## Mean nearest-neighbour distance and density across crystals that contain silicon

Using SevenNet with SevenNet-l3i5, we obtained the mean nearest-neighbour distance and density of 11 crystals that contain silicon, listed in the table below.

```
crystal	structure	mean nearest-neighbour distance (Å)	density (g/cm³)
Y2Si2Se7	C2/m	2.39	4.07
WSiGe	Cmmm	2.67	10.84
SrSi2	I4_1/amd	2.61	3.48
AlFe2Co4Si	P4/nmm	2.43	7.35
Mg2SiSnN4	I-4	1.90	4.17
SiGe4	Imma	2.45	4.61
Co2SiGe	Pmma	2.34	7.53
SiGe5N8	Pm	1.82	4.84
Zr2SiGeO8	I-4m2	1.78	4.84
Fe3Rh3SiGe2	P-6	2.46	8.43
WSi2C3	Imm2	1.91	6.77
```

Knowing the mean nearest-neighbour distance of a crystal here says little about its density. The density spans from 3.48 g/cm³ for SrSi2 to 10.84 g/cm³ for WSiGe. For SiGe4 the mean nearest-neighbour distance is 2.45 Å and the density 4.61 g/cm³. For Fe3Rh3SiGe2 the values are 2.46 Å and 8.43 g/cm³, close in the first and clearly different in the second.